Values of band gap and effective electron mass for crystals that contain hafnium

For 11 crystals that contain hafnium, the table gives the band gap and effective electron mass as calculated with mBJ in VASP. Structural relaxation had been carried out separately, with r2SCAN.

| crystal | band gap (eV) | electron mass (mₑ) |
|---|---|---|
| HfSnO4 (Pnc2) | 4.6 | 0.5 |
| Sr2HfTiO6 (Amm2) | 3.5 | 3.2 |
| Ca2ZrHfO6 (P4/mmm) | 4.5 | 0.6 |
| HfPbO3 (I4/m) | 3.5 | 0.5 |
| ZrHf3O8 (P2/m) | 4.8 | 1.3 |
| HfIn4Si2GeO14 (Cm) | 4.6 | 0.4 |
| SrHfAl2O6 (R32) | 5.1 | 0.8 |
| HfSn3O8 (C222) | 4.4 | 0.4 |
| HfSi2SnO8 (P2) | 5.3 | 0.6 |
| HfGeO4 (I4_1/a) | 6.2 | 0.9 |
| KLaHfO4 (P4/nmm) | 4.3 | 3.4 |

In this table, the effective electron mass and the band gap show no clear connection.